Values of effective hole mass and mean nearest-neighbour distance across crystals of three elements

We report the calculated effective hole mass and mean nearest-neighbour distance of 14 crystals of three elements. All values come from r2SCAN+D3(BJ) runs in the unnamed code.

```
crystal   structure  hole mass (mₑ)  mean nearest-neighbour distance (Å)
InBiTe3         R3m           0.407                                 3.00
Ba2HfSe4     I4/mmm           0.764                                 2.77
Ga2SeS4        C2/m           0.756                                 2.29
Si4Se7S        P3m1           0.400                                 2.41
Ga2TeSe      P6_3mc           0.286                                 2.50
Zr2SeS3          Cm           0.727                                 2.58
WMo3S8         Imm2           0.714                                 2.40
Na7LiSe4      P-43m           0.857                                 2.85
MgHg4S5       I-4m2           0.178                                 2.52
Si3CN4           Pm           0.613                                 1.63
LiTaO2     P6_3/mmc           0.659                                 2.10
Th2SeS5          Pm           1.213                                 2.51
CdSnO2       P2_1/m           0.880                                 2.11
TeH8C13        P2/c           2.226                                 1.20
```

No consistent trend connects the effective hole mass with the mean nearest-neighbour distance here.